## The maximum zone-centre phonon frequency without LO shift, electronic permittivity and Young's modulus of crystals of space group Cm

We calculated the maximum zone-centre phonon frequency without LO shift, electronic permittivity and Young's modulus for 11 crystals of space group Cm with PBEsol in VASP. The results are given in the table.

```
crystal    max. phonon at Γ, no LO shift (cm⁻¹)  electronic relative permittivity  Young's modulus (GPa)
LuGaO3                                   785.35                             3.316                  55.25
Mg2TiSiO6                                982.80                             3.472                 158.53
Rb2IBrO6                                 782.68                             3.491                  38.12
Sc2SiGeO7                               1072.33                             3.725                 156.73
Sc2SiSnO7                               1049.38                             3.767                 131.50
AlGaIn2O6                                740.79                             4.430                 150.15
ScAl3N4                                  733.46                             5.257                 211.51
ScAl2GaN4                                706.15                             5.578                 206.60
Mg3CdTe4                                 274.62                             6.192                  31.54
Zn5SeS4                                  332.76                             6.328                  87.32
Sc2AlGaN4                                685.21                             8.743                 339.24
```

Crystals with a higher electronic permittivity mostly had a lower maximum zone-centre phonon frequency without LO shift, though the tendency was not strict. For Sc2SiGeO7 compared with LuGaO3, the tendency was reversed. The electronic permittivity was 3.725 against 3.316, while the maximum zone-centre phonon frequency without LO shift was 1072.33 cm⁻¹ against 785.35 cm⁻¹, so Sc2SiGeO7 had the higher electronic permittivity and still the higher maximum zone-centre phonon frequency without LO shift. We split the table into the 3 crystals that contain silicon and the others. The mean maximum zone-centre phonon frequency without LO shift was 1034.84 cm⁻¹ for the first group and 630.13 cm⁻¹ for the second. Reading down the column, we found the highest maximum zone-centre phonon frequency without LO shift for Sc2SiGeO7 (1072.33 cm⁻¹) and the lowest maximum zone-centre phonon frequency without LO shift for Mg3CdTe4 (274.62 cm⁻¹).